## Calculated formation energy, elastic constant C44 and shear modulus for crystals of two elements

This section reports calculated formation energy, elastic constant C44 and shear modulus for 8 crystals of two elements. All values come from PET-OMAD-S calculations carried out in UPET 0.3.1.

| crystal | formation energy (eV/atom) | C44 (GPa) | shear modulus (GPa) |
|---|---|---|---|
| HfP (rock salt) | -1.321 | 32 | 65.1 |
| ZrOs (CsCl type) | -0.520 | 85 | 93.6 |
| CaGe2 (CdI2 type) | -0.512 | 37 | 27.2 |
| CaSi2 (CdI2 type) | -0.408 | 42 | 26.8 |
| K3P (P6_3/mmc) | -0.222 | 5 | 6.5 |
| RbH (rock salt) | -0.183 | 8 | 9.1 |
| NbRe2 (CdI2 type) | -0.031 | 85 | 89.8 |
| Ag3As (P6_3/mmc) | 0.136 | 9 | 12.4 |

The highest shear modulus in the table belongs to ZrOs (93.6 GPa). The lowest shear modulus belongs to K3P (6.5 GPa). The shear modulus and the elastic constant C44 broadly rise together: entries whose shear modulus is higher mostly have an elastic constant C44 that is higher too. An exception is HfP compared with CaSi2: although the shear modulus of HfP is higher (65.1 GPa against 26.8 GPa), its elastic constant C44 is lower (32 GPa against 42 GPa).